We calculated the density and mean nearest-neighbour distance of 7 crystals that contain silver with PBE in the unnamed plane-wave code, and the table summarizes the results. The mean atomic mass in the table is not a result of the calculations. It follows directly from the formula.

```
crystal      structure  density (g/cm³)  mean nearest-neighbour distance (Å)  mean atomic mass (u)
Mg6InAg         P4/mmm             3.54                                3.074                 46.06
Al3NiAg           P3m1             5.18                                2.467                 49.50
CuAgAs2Te2      Pmn2_1             5.78                                2.528                 96.08
Li2In2Ag           R3m             5.93                                2.859                 70.28
Al2NiAg           P2/m             6.25                                2.653                 55.13
CuAg2Sn          P-6m2             8.76                                2.793                 99.50
Ni3Cu2AgSn2       Cmmm             9.30                                2.633                 81.06
```

The mean nearest-neighbour distance ranges from 2.467 Å for Al3NiAg to 3.074 Å for Mg6InAg. We see no clear trend connecting the mean nearest-neighbour distance to the mean atomic mass here.